We calculated the density, volume per atom and lattice parameter c of 7 crystals of space group C222_1 that contain oxygen with SevenNet-0+D3(BJ). The calculations were run in SevenNet 0.13.0, and the results are collected in the table below. The mean atomic mass is not a result of the calculations. It follows directly from the chemical formula.

| crystal | mean atomic mass (u) | density (g/cm³) | volume per atom (Å³) | c (Å) |
|---|---|---|---|---|
| Li2HgGeO4 | 43.9 | 5.704 | 12.78 | 6.504 |
| SnSiO4 | 35.1 | 3.738 | 15.61 | 7.334 |
| SiGeO4 | 27.5 | 3.229 | 14.12 | 6.894 |
| TiO2 | 26.6 | 1.800 | 24.56 | 9.641 |
| Li2AlGaO4 | 21.8 | 3.324 | 10.90 | 6.343 |
| SiO2 | 20.0 | 2.276 | 14.61 | 8.147 |
| SiCO4 | 17.3 | 2.837 | 10.16 | 6.213 |

The largest lattice parameter c in the table belongs to TiO2 (9.641 Å). The smallest lattice parameter c belongs to SiCO4 (6.213 Å). As a rule, crystals with a larger lattice parameter c also have a larger volume per atom, though the tendency is not strict. SiO2 and SnSiO4 show an exception. The lattice parameter c is larger for SiO2 (8.147 Å, against 7.334 Å for SnSiO4), yet the volume per atom of SiO2 is smaller: 14.61 Å³ against 15.61 Å³.